Calculated band gap and surface energy of films with (001) faces

Here we collect calculated values of the band gap and surface energy for 8 films with (001) faces. Every value comes from r2SCAN calculations run in VASP 6.6.1.

\begin{tabular}{lrrrr}
\hline
crystal & crystal structure & film & band gap (eV) & surface energy (J/m²) \\
\hline
AuO(001) & C2/c & 7.7 Å & 0.000 & 1.2 \\
Ti2NbN3(001) & I4/mmm & 12.8 Å & 0.000 & 1.5 \\
HfTiO4(001) & C2/m & 19.4 Å & 3.583 & 0.7 \\
Zr(001) & fcc & 4.5 Å & 0.000 & 1.3 \\
LiNbO3(001) & C2/c & 14.7 Å & 3.174 & 2.3 \\
ThGeO4(001) & I4\_1/a & 14.3 Å & 4.503 & 1.1 \\
BaWO4(001) & I4\_1/a & 6.3 Å & 5.082 & 0.4 \\
Ni2Cu3(001) & C2/m & 7.9 Å & 0.000 & 2.6 \\
\hline
\end{tabular}

- The surface energy and the band gap tend to move in opposite directions: a higher surface energy mostly goes with a smaller band gap.
- Compare LiNbO3(001) with AuO(001). The surface energy is 2.3 J/m² for LiNbO3(001) and 1.2 J/m² for AuO(001), so LiNbO3(001) has the higher surface energy, but its band gap is larger: 3.174 eV against 0.000 eV.
- Averaged over the 5 crystals that contain oxygen, the band gap is 3.268 eV. For the remaining crystals it is 0.000 eV.